## Calculated volume per atom, density of states near the Fermi level and formation energy of crystals that contain hafnium

Listed below are 14 crystals that contain hafnium together with their volume per atom, density of states near the Fermi level and formation energy. Each value comes from a calculation with optB86b-vdW in VASP.

| crystal | volume per atom (Å³) | DOS within 0.2 eV of the Fermi level (states/eV per atom) | formation energy (eV/atom) |
|---|---|---|---|
| Zr2HfN3 (I4/mmm) | 11.8 | 0.31 | −1.99 |
| HfTi2VN4 (Pmm2) | 9.8 | 0.56 | −1.68 |
| HfTi2CN2 (I4/mmm) | 10.5 | 0.38 | −1.61 |
| HfTi2MoN4 (Pmm2) | 10.1 | 0.50 | −1.54 |
| ZrHf2C3 (I4/mmm) | 12.6 | 0.14 | −1.05 |
| Hf2TaC3 (P-3m1) | 11.9 | 0.23 | −0.98 |
| Hf2TaN (Cmmm) | 16.1 | 0.44 | −0.86 |
| HfTi2MoC4 (P2/m) | 10.7 | 0.38 | −0.75 |
| Hf2WC3 (I4/mmm) | 11.6 | 0.36 | −0.67 |
| ZrHfSi4 (F222) | 16.3 | 0.32 | −0.55 |
| HfNbSi2 (P4/mmm) | 17.9 | 0.63 | −0.37 |
| HfNbGe2 (P4/mmm) | 19.0 | 0.63 | −0.35 |
| HfMoGe (I4mm) | 17.1 | 0.43 | −0.31 |
| HfAlCoCu (Pmm2) | 14.4 | 0.69 | −0.17 |

In most cases, a larger volume per atom goes together with a higher formation energy. Compare Zr2HfN3 and HfTi2MoN4: the volume per atom is larger for Zr2HfN3 (11.8 Å³ as opposed to 10.1 Å³), yet the formation energy of Zr2HfN3 is lower, at −1.99 eV/atom against −1.54 eV/atom. The same departure from the tendency is seen for ZrHf2C3 relative to HfTi2MoC4. ZrHf2C3 has a larger volume per atom, 12.6 Å³ as opposed to 10.7 Å³. Its formation energy is nevertheless lower, at −1.05 eV/atom compared with −0.75 eV/atom for HfTi2MoC4. Of the crystals in the table, 4 contain titanium. Their mean volume per atom is 10.3 Å³, while the remaining crystals average 14.9 Å³. At the upper end of the volume per atom values is HfNbGe2, with 19.0 Å³. At the lower end is HfTi2VN4, with 9.8 Å³.